## The density of states near the Fermi level and degree of spin polarisation near the Fermi level of crystals that contain titanium

We look at 15 crystals that contain titanium in this table. The columns hold the density of states near the Fermi level and degree of spin polarisation near the Fermi level. Every value was calculated with Quantum ESPRESSO using PBE. Before these calculations, each structure was relaxed with PBEsol.

| crystal | structure | DOS within 0.2 eV of the Fermi level (states/eV per atom) | degree of spin polarisation (%) |
|---|---|---|---|
| TiMnCo2O6 | R3 | 0.6 | 100.0 |
| Y2Ti2S3O3 | P-4m2 | 0.5 | 12.3 |
| TiWO4 | P-4m2 | 1.1 | 33.0 |
| ScTiAl2O6 | R3 | 0.5 | 100.0 |
| TiAl3O6 | R3 | 0.4 | 100.0 |
| TiVFe2 | P4/mmm | 0.9 | 59.7 |
| TiCo4W | F-43m | 1.6 | 11.4 |
| Ti2FeTe3Se | Cm | 0.8 | 20.2 |
| TiCo3Pt3Mo | P-4m2 | 0.7 | 19.5 |
| Ba2TiRuO6 | Pmm2 | 0.4 | 16.1 |
| TiRuBi2O6 | P4/mmm | 0.5 | 16.3 |
| ZrTi2PbO6 | I-42m | 0.5 | 36.9 |
| TiAl2Co3 | P-3m1 | 0.6 | 65.5 |
| Ti2Te2O | P-6m2 | 0.9 | 27.5 |
| Ti2NbO6 | C222 | 0.5 | 61.2 |

The mean degree of spin polarisation near the Fermi level is 88.5 % for the 3 crystals that contain aluminium. It is 34.5 % for the others in the table. In this table, knowing the density of states near the Fermi level of a crystal tells you little about its degree of spin polarisation near the Fermi level. The two are not clearly linked.

Some of these crystals exist only on paper. Calculations like these do not settle whether they can be made.